Here we have 12 crystals of space group Pm. Their maximum zone-centre phonon frequency without LO shift, Debye temperature, density and bulk modulus were computed with MACE-MPA-0, using MACE.

| crystal | max. phonon at Γ, no LO shift (cm⁻¹) | elastic Debye temperature (K) | density (g/cm³) | bulk modulus (GPa) |
|---|---|---|---|---|
| FeCoNi2B4 | 718.58 | 657 | 7.27 | 259.0 |
| Ti2V2Si3Ge | 437.70 | 570 | 5.18 | 143.5 |
| Co3PtSi3Ge | 385.05 | 446 | 8.47 | 178.4 |
| Ti2Ta2CN | 590.82 | 421 | 10.17 | 214.2 |
| ZnGa2In2CdO8 | 588.41 | 391 | 6.28 | 141.7 |
| HfTa3Si4 | 424.11 | 391 | 11.13 | 184.8 |
| ZrHf2NiSi4 | 397.69 | 358 | 7.92 | 136.9 |
| PdPt2IrSi4 | 375.48 | 354 | 11.14 | 187.2 |
| Hf5GeN8 | 698.30 | 303 | 8.36 | 97.0 |
| Ni4SiSn3 | 315.95 | 271 | 8.16 | 98.2 |
| Al2In2BiP3 | 363.36 | 229 | 4.68 | 59.9 |
| Mg3Zn5Te8 | 257.26 | 204 | 4.65 | 41.9 |

If you compare crystals two at a time, the one with the higher Debye temperature mostly also has the higher maximum zone-centre phonon frequency without LO shift. The tendency does not hold for Co3PtSi3Ge and Hf5GeN8. The Debye temperature is 446 K for Co3PtSi3Ge and 303 K for Hf5GeN8, while the maximum zone-centre phonon frequency without LO shift is 385.05 cm⁻¹ and 698.30 cm⁻¹ respectively, so the maximum zone-centre phonon frequency without LO shift of Co3PtSi3Ge is lower. Averaged over the 6 crystals that contain silicon, the maximum zone-centre phonon frequency without LO shift is 389.33 cm⁻¹, compared with 536.12 cm⁻¹ for the rest.